The electron affinity and ionisation energy in this table belong to 7 films with (010) faces and result from calculations with LDA in CP2K 2026.2. All calculations use geometries relaxed beforehand with PBE.

| crystal | crystal structure | film | electron affinity (eV) | ionisation energy (eV) |
|---|---|---|---|---|
| SiO2(010) | Cc | 13.2 Å | 5.211 | 6.826 |
| MgZn3O4(010) | Amm2 | 11.9 Å | 6.054 | 6.138 |
| In2Te2S(010) | Cm | 4.3 Å | 4.022 | 5.489 |
| AlGa5As6(010) | Cm | 18.3 Å | 4.357 | 5.026 |
| BiSbTe2S(010) | C2/m | 6.3 Å | 4.792 | 4.876 |
| SiGe(010) | Cm | 7.9 Å, H-capped | 3.253 | 4.439 |
| Sc2AlN3(010) | Immm | 4.5 Å | 3.107 | 4.112 |

The electron affinity ranges from 3.107 eV for Sc2AlN3(010) up to 6.054 eV for MgZn3O4(010). As the electron affinity rises, the ionisation energy tends to rise too. BiSbTe2S(010) and In2Te2S(010) go against the tendency. The electron affinity of BiSbTe2S(010) is larger (4.792 eV, compared with 4.022 eV), and still its ionisation energy is lower: 4.876 eV compared with 5.489 eV.